## Defect formation energy, maximum shift of a host atom and outward shift of the neighbours of carbon vacancies in crystals that contain carbon

Below are defect formation energy, maximum shift of a host atom and outward shift of the neighbours of 6 carbon vacancies in crystals that contain carbon. The values come from LDA calculations run in CP2K.

| crystal | crystal structure | defect | defect formation energy (eV) | max. shift of a host atom (Å) | mean outward shift of neighbours (Å) |
|---|---|---|---|---|---|
| SiC | P6_3mc | C vacancy (site 2 of 2), cell of 31 atoms | 3.5 | 0.1 | 0.003 |
| Si2C | P3m1 | C vacancy (site 2 of 2), cell of 23 atoms | 3.4 | 0.2 | -0.089 |
| Si5Ge2SnC4 | Cm | C vacancy (site 2 of 4), cell of 23 atoms | 1.8 | 0.2 | 0.072 |
| Si2C3 | I-4m2 | C vacancy (site 4 of 4), cell of 49 atoms | 3.4 | 0.2 | -0.083 |
| Si2GeC | P-4m2 | C vacancy, −1% biaxial strain in the (001) plane, cell of 31 atoms | 0.7 | 0.3 | -0.159 |
| Si5Ge3SnC3 | Cm | C vacancy (next to 3 Si), cell of 23 atoms | 0.7 | 0.7 | 0.506 |

The table shows defect formation energy falling as maximum shift of a host atom rises. Crystals with a larger maximum shift of a host atom mostly have a lower defect formation energy. Mean defect formation energy: 1.1 eV for the 3 crystals that contain germanium, 3.4 eV for the rest. All defects are neutral. Their energies refer to atoms exchanged with the pure elements.